A comparison of shear modulus, Poisson's ratio and transverse speed of sound in crystals of four elements

This table reports calculated shear modulus, Poisson's ratio and transverse speed of sound for 11 crystals of four elements. All values come from r2SCAN+rVV10 calculations performed in the unnamed code.

```
crystal               shear modulus (GPa)  Poisson's ratio  transverse speed of sound (km/s)
CaZr2PbO6 (Cmmm)                     90.5           0.2693                               3.8
ScAlCu2O4 (P-3m1)                    60.2           0.3391                               3.5
HfTiPb2O6 (P4mm)                     57.2           0.3128                               2.5
CrAlCdS4 (Imma)                      35.6           0.3280                               3.0
MgSiAsP (I2_12_12_1)                 34.2           0.2979                               3.4
AlInBiP (R3m)                        27.4           0.2892                               2.2
Pb3BPO3 (P6_3/mmc)                   26.2           0.3011                               1.8
In2CuAgSe4 (I-4)                     17.1           0.3695                               1.7
PbSbS2Br (C2/m)                      12.5           0.3331                               1.5
Cs4AgAu3O4 (Fmm2)                    10.8           0.3329                               1.3
Cs2AgAuO2 (Fmmm)                     10.4           0.3353                               1.3
```

With a shear modulus of 90.5 GPa, CaZr2PbO6 stands at the top of the set. Cs2AgAuO2 stands at the bottom, with 10.4 GPa. In the majority of cases, the crystals of higher transverse speed of sound are also those of higher shear modulus. MgSiAsP and HfTiPb2O6 go against this tendency. MgSiAsP has the higher transverse speed of sound of the two (3.4 km/s against 2.5 km/s). Yet its shear modulus is lower: 34.2 GPa against 57.2 GPa. The mean shear modulus is 12.8 GPa for the 3 entries that contain silver and 43.0 GPa for all other entries.